The table below lists the electron affinity, mean nearest-neighbour distance and band gap of 7 films that contain lead, all calculated with PBE in VASP 6.6.1.

```
crystal,crystal structure,film,electron affinity (eV),mean nearest-neighbour distance (Å),band gap (eV)
Ba2PbO4(001),I4/mmm,6.7 Å,2.299,2.3849,1.44
Pb5SeS4(100),Immm,8.6 Å,3.459,2.7775,1.21
SnPb4S5(11-20),R-3m,8.4 Å,3.264,2.7244,1.20
Pb2O3(010),P2_1/c,11.5 Å,4.146,2.1834,0.89
CdPbTe2(100),Pmn2_1,9.1 Å,4.248,2.9979,0.84
SnPb4Te4Se(100),Imm2,9.1 Å,3.838,3.0047,0.67
SnPbTe2(110),P4/mmm,16.2 Å,3.838,3.1440,0.35
```

As a rule, though not always, a crystal with a larger mean nearest-neighbour distance has a smaller band gap. Pb5SeS4(100) and Pb2O3(010) go against this trend. Pb5SeS4(100) has the larger mean nearest-neighbour distance of the two (2.7775 Å against 2.1834 Å), yet its band gap, 1.21 eV, is larger than that of Pb2O3(010), 0.89 eV. The largest band gap in the table belongs to Ba2PbO4(001) (1.44 eV), the smallest to SnPbTe2(110) (0.35 eV). Averaged over the 3 crystals that contain tellurium, the band gap is 0.62 eV. For the remaining crystals the mean is 1.19 eV.